Crystals that contain sulfur: net spin moments per atom from calculation

Listed here are 6 crystals that contain sulfur together with their net spin moments per atom, which were obtained from r2SCAN calculations in the unnamed plane-wave code. Prior to computing the properties, each structure was relaxed with LDA. No calculation is involved in the mean atomic mass, which follows from the composition given by the formula.

```
crystal   structure  net moment per atom (μB)  mean atomic mass (u)
Sm2S3          Pnma                     2.001                  79.4
CsTiSeS        Pmm2                     0.250                  73.0
TiVPb2S6       Pmm2                     0.101                  70.6
RbTiSeS        Pmm2                     0.250                  61.1
KTiSeS         Pmm2                     0.250                  49.5
Cr2S3           R-3                     0.000                  40.0
```

Crystals with a higher mean atomic mass tend to have a larger net spin moment per atom as well. This does not hold for TiVPb2S6 compared with KTiSeS. With a higher mean atomic mass, 70.6 u versus 49.5 u, TiVPb2S6 nonetheless has a smaller net spin moment per atom, 0.101 μB versus 0.250 μB. At the upper end of the range of net spin moment per atom lies Sm2S3 with 2.001 μB, and at the lower end Cr2S3 with 0.000 μB.